For 6 crystals that contain copper, the Fermi velocity and elastic constant C33 were calculated with PBE+D3(BJ) using VASP 6.6.1. The results are given in the table.

| crystal | structure | mean Fermi velocity (×10⁵ m/s) | C33 (GPa) |
|---|---|---|---|
| GaCuO2 | P4mm | 5.218 | 45 |
| CuBr2 | P4/mmm | 4.661 | 19 |
| CuSnO2 | I4mm | 3.029 | 112 |
| CuO | P4_2/mmc | 2.920 | 353 |
| CuI2 | P4/mmm | 5.803 | 16 |
| CuCl2 | P4/mmm | 4.181 | 17 |

Of the crystals in the table, CuO has the highest elastic constant C33 (353 GPa) and CuI2 the lowest elastic constant C33 (16 GPa). With some exceptions, the crystals with a higher Fermi velocity are those with a lower elastic constant C33.

An exception is GaCuO2: its Fermi velocity is higher than that of CuCl2 (5.218 ×10⁵ m/s against 4.181 ×10⁵ m/s), yet its elastic constant C33 is higher (45 GPa against 17 GPa). Descending the group in the series CuCl2 17 GPa, CuBr2 19 GPa, CuI2 16 GPa does not change the elastic constant C33 in a consistent direction.